Calculations with PBEsol in VASP have now been completed for 14 cadmium vacancies, and the table presents the resulting outward shift of the neighbours and maximum gap near the Fermi level.

```
crystal      crystal structure                                                                 defect  mean outward shift of neighbours (Å)  max. gap near the Fermi level (eV)
Cd2TeSe                   P3m1                   Cd vacancy (next to 3 Se and 1 Te), cell of 35 atoms                                 -0.17                                 0.5
Zn2Cd4Se3S3               P3m1                             Cd vacancy (site 3 of 4), cell of 35 atoms                                 -0.29                                 0.6
CdPbSe2                   R-3m                                           Cd vacancy, cell of 27 atoms                                  0.13                                 0.6
ZnCdTe2                   P3m1                                           Cd vacancy, cell of 35 atoms                                 -0.32                                 0.8
ZnCdSe2                   P3m1                             Cd vacancy (site 1 of 2), cell of 31 atoms                                 -0.27                                 0.8
ZnCd2SeS2                I-4m2                                           Cd vacancy, cell of 29 atoms                                 -0.43                                 0.9
Cd4SeS3                   P3m1                             Cd vacancy (site 2 of 4), cell of 31 atoms                                 -0.22                                 1.0
Mg3CdTe3Se                Pmm2                                           Cd vacancy, cell of 31 atoms                                 -0.38                                 1.0
MgZnCdO3                  Imm2                                           Cd vacancy, cell of 29 atoms                                  0.10                                 1.0
Zn2Cd2SeS3                P3m1                    Cd vacancy (next to 1 S and 3 Se), cell of 31 atoms                                 -0.29                                 1.1
Zn5Cd3Se4S4                 Cm                             Cd vacancy (site 3 of 3), cell of 31 atoms                                 -0.20                                 1.2
Cd2SbPS6                     –                                    Cd vacancy, sheet, cell of 29 atoms                                  0.10                                 1.5
MgZnCd2S4                 P3m1                             Cd vacancy (site 1 of 2), cell of 31 atoms                                 -0.17                                 1.6
Mg3CdS4                    R3m  Cd vacancy, −1.5% biaxial strain in the (111) plane, cell of 31 atoms                                 -0.08                                 2.5
```

The maximum gap near the Fermi level ranges from 0.5 eV for the Cd vacancy in Cd2TeSe to 2.5 eV for the Cd vacancy in Mg3CdS4. No clear relation between outward shift of the neighbours and maximum gap near the Fermi level is apparent in this table. A distinction can be drawn between the 4 crystals that contain magnesium, with a mean maximum gap near the Fermi level of 1.5 eV, and the rest, with 0.9 eV.